Listed here are 12 point defects in crystals that contain oxygen with their maximum atomic spin moment, change in volume per atom, distance to the site's neighbours and maximum gap near the Fermi level. I obtained every value from PBEsol calculations run in VASP.

| crystal | crystal structure | defect | max. spin moment of an atom (μB) | change in volume (%) | mean distance to neighbours (Å) | max. gap near the Fermi level (eV) |
|---|---|---|---|---|---|---|
| AlFeBi2O6 | R3 | Ti-doped, cell of 40 atoms | 3.895 | -2.04 | 2.0353 | 0.785 |
| LiAlO2 | P3m1 | Co-doped, cell of 36 atoms | 2.662 | 1.21 | 1.9343 | 0.946 |
| Mg2Zn3O5 | Imm2 | Ni-doped, cell of 30 atoms | 1.529 | -0.30 | 1.9664 | 0.620 |
| LiIO3 | P6_3 | 5.56% N | 0.534 | -0.25 | 2.0936 | 2.114 |
| Ta2O5 | Cmmm | 10% N | 0.510 | -0.36 | 1.9948 | 0.874 |
| Al3GaO6 | R3 | 8.33% Sn | 0.312 | 3.46 | 2.1707 | 3.211 |
| ZrO2 | P4_2/nmc | Ag-doped, cell of 24 atoms | 0.274 | 1.41 | 2.0714 | 2.905 |
| Si3GeO8 | P-4 | Sb-doped, cell of 24 atoms | 0.213 | 5.31 | 1.9905 | 2.529 |
| Sr3HfTi2O9 | Cmmm | Bi-doped, cell of 30 atoms | 0.198 | 5.28 | 2.1718 | 1.196 |
| TiSnO4 | F-43m | Sb-doped, cell of 24 atoms | 0.183 | 3.20 | 1.9204 | 2.033 |
| ZnI2O6 | P2_1 | 12.5% Si | 0.167 | -3.62 | 1.6323 | 2.422 |
| ScAl3O6 | R3 | Cd-doped, cell of 40 atoms | 0.108 | 0.96 | 2.2237 | 4.708 |

At the top end of maximum atomic spin moment is Ti-doped AlFeBi2O6 with 3.895 μB. At the bottom end is Cd-doped ScAl3O6 with 0.108 μB. Crystals with a larger maximum atomic spin moment mostly have a smaller maximum gap near the Fermi level.

Al3GaO6 with 8.33% Sn goes against this. Its maximum atomic spin moment is larger than that of Sb-doped TiSnO4 (0.312 μB against 0.183 μB), yet its maximum gap near the Fermi level is larger (3.211 eV against 2.033 eV). Another case I noted: the maximum atomic spin moment of LiIO3 with 5.56% N is larger than that of Bi-doped Sr3HfTi2O9 (0.534 μB and 0.198 μB), while its maximum gap near the Fermi level, at 2.114 eV, is larger than the 1.196 eV I obtained for Bi-doped Sr3HfTi2O9. Among the 4 entries that contain aluminium, the maximum atomic spin moment averages 1.744 μB. The remaining crystals average 0.451 μB.